For 13 crystals of 5 elements we compute the net spin moment per atom and mean nearest-neighbour distance with PBE, using the unnamed plane-wave code, and collect the results in the table below. The mean atomic mass does not come from the calculations. It follows directly from the formula.

| crystal | net moment per atom (μB) | mean atomic mass (u) | mean nearest-neighbour distance (Å) |
|---|---|---|---|
| Mn2Fe2Co2PdPt (R3m) | 2.1 | 80.12 | 2.520 |
| MnFeCo2Ni2Pt2 (P4/mmm) | 1.4 | 92.02 | 2.523 |
| MnCo2Ni2Pt2Ru (P4/mmm) | 1.1 | 97.68 | 2.543 |
| InFeCo4NiSb (R-3m) | 1.0 | 73.36 | 2.539 |
| InFeCo4NiSb (R3m) | 1.0 | 73.36 | 2.537 |
| NaLiMgMn3O8 (R3m) | 0.6 | 24.79 | 1.937 |
| MnAlGaFeF10 (Cm) | 0.6 | 28.39 | 1.876 |
| Li4MnFe3As4O16 (Pm) | 0.6 | 28.78 | 1.829 |
| In4Co5NiAgPd (Pmm2) | 0.5 | 85.58 | 2.566 |
| In4Co3Ni3AgPd (Pm) | 0.4 | 85.54 | 2.559 |
| Rb3KNiHgO4 (Amm2) | 0.2 | 61.88 | 2.235 |
| V4Co2Ni2SiGe3 (Fmm2) | 0.1 | 57.08 | 2.358 |
| LaMnCrIr2As12 (P-1) | 0.1 | 89.96 | 2.470 |

Averaged over the 3 crystals that contain platinum, the net spin moment per atom is 1.5 μB. For the rest of the table it is 0.5 μB. The data reveal no systematic link between the net spin moment per atom and the mean atomic mass.